## Results for crystals of space group P2/m: minimum direct gaps

For 7 crystals of space group P2/m, the minimum direct gaps were computed at the HSE03 level with VASP 6.6.1. The table gives the results. Before these calculations, all structures were relaxed with a different method, PBEsol. Unlike the other columns, the mean atomic mass comes from the formula and not from the calculations.

```
crystal   mean atomic mass (u)  minimum direct gap (eV)
Sc5AlN6                   28.0                     0.93
Y2ScGaN4                  43.6                     1.33
Sc5InN6                   35.3                     1.34
Sc5GaN6                   31.5                     1.11
Y2ScAlN4                  38.2                     1.05
Y2ScInN4                  49.2                     1.63
Si3GeO8                   23.7                     5.65
```

At the top of the minimum direct gap range stands Si3GeO8 with 5.65 eV. At the bottom stands Sc5AlN6 with 0.93 eV. In these data, the mean atomic mass does not follow the minimum direct gap in any clear way. Going down the group in the series Y2ScAlN4 1.05 eV, Y2ScGaN4 1.33 eV, Y2ScInN4 1.63 eV, the minimum direct gap increases at every step.